Electron affinity, minimum direct gap and ionisation energy for a set of films that contain indium

Here we consider 7 films that contain indium and report their electron affinity, minimum direct gap and ionisation energy, which were calculated at the r2SCAN+rVV10 level with the unnamed code. All calculations start from crystal structures that were first relaxed with PBEsol.

| crystal | crystal structure | film | electron affinity (eV) | minimum direct gap (eV) | ionisation energy (eV) |
|---|---|---|---|---|---|
| La2ScInO6(010) | P2_1/c | 8.8 Å | 2.71 | 3.3 | 5.9 |
| In3AsPN(11-20) | P3m1 | 4.0 Å | 3.75 | 1.9 | 5.6 |
| AlInAsP(11-20) | R3m | 8.1 Å | 4.02 | 1.9 | 5.6 |
| GaIn3AsN3(11-20) | P3m1 | 3.6 Å | 3.94 | 1.7 | 5.6 |
| AlIn4As2P3(11-20) | R3m | 6.2 Å | 4.65 | 0.9 | 5.4 |
| AlIn2Cu3O6(100) | C2/m | 10.1 Å | 4.42 | 1.1 | 5.0 |
| AlInCu2O4(10-10) | P-3m1 | 8.0 Å | 4.24 | 1.2 | 4.9 |

At one end of the range stands La2ScInO6(010), with a minimum direct gap of 3.3 eV, and at the other AlIn4As2P3(11-20), with 0.9 eV. A larger electron affinity generally goes along with a smaller minimum direct gap in this set.

Not every pair follows this pattern. Although AlInAsP(11-20) has a larger electron affinity than GaIn3AsN3(11-20), 4.02 eV versus 3.94 eV, its minimum direct gap of 1.9 eV is larger than that of GaIn3AsN3(11-20), which is 1.7 eV. The mean minimum direct gap is 1.3 eV among the 4 crystals that contain aluminium and 2.3 eV among the remaining ones.